**Crystals that contain iron: maximum atomic spin moment and formation energy**

For 17 crystals that contain iron, the table gives the maximum atomic spin moment and formation energy as obtained from LDA calculations carried out with VASP.

| crystal | structure | max. spin moment of an atom (μB) | formation energy (eV/atom) |
|---|---|---|---|
| Fe3RuPb4 | R3 | 2.2 | 0.57 |
| Mg3FeTe4 | P-4m2 | 2.7 | -0.49 |
| MnFe3NiPt | P3m1 | 2.3 | 0.07 |
| FeHgPd2O4 | C2/m | 1.4 | -0.80 |
| TiFeNi4Pt2 | Pmmm | 3.0 | -0.40 |
| FeNi3 | Pmmm | 2.5 | -0.03 |
| MnFe2Ni3 | P4/mmm | 2.1 | -0.01 |
| MnFeGe2 | P6/mmm | 1.3 | -0.19 |
| FeCoC2O6 | R-3 | 3.6 | -1.39 |
| AlFeBi2O6 | I4/m | 0.9 | -1.96 |
| FeCo2Ni3 | P2/m | 2.4 | 0.00 |
| MnFeNiPt | Cmmm | 2.4 | -0.04 |
| RbVFeO6 | Imma | 1.6 | -1.87 |
| HfTiFe2O6 | R3 | 3.1 | -2.63 |
| Fe2Ni9Pt | P4/mmm | 2.7 | -0.05 |
| Mn3Cd2Fe3 | P-6m2 | 1.7 | 0.37 |
| Lu2Fe3NiB4C2 | C222 | 1.4 | -0.45 |

The maximum atomic spin moment ranges from 0.9 μB for AlFeBi2O6 to 3.6 μB for FeCoC2O6. For these crystals, the formation energy and the maximum atomic spin moment appear to be unrelated.

Calculations of this kind cannot tell us whether all of these crystals can actually be made, and some of them exist only on paper.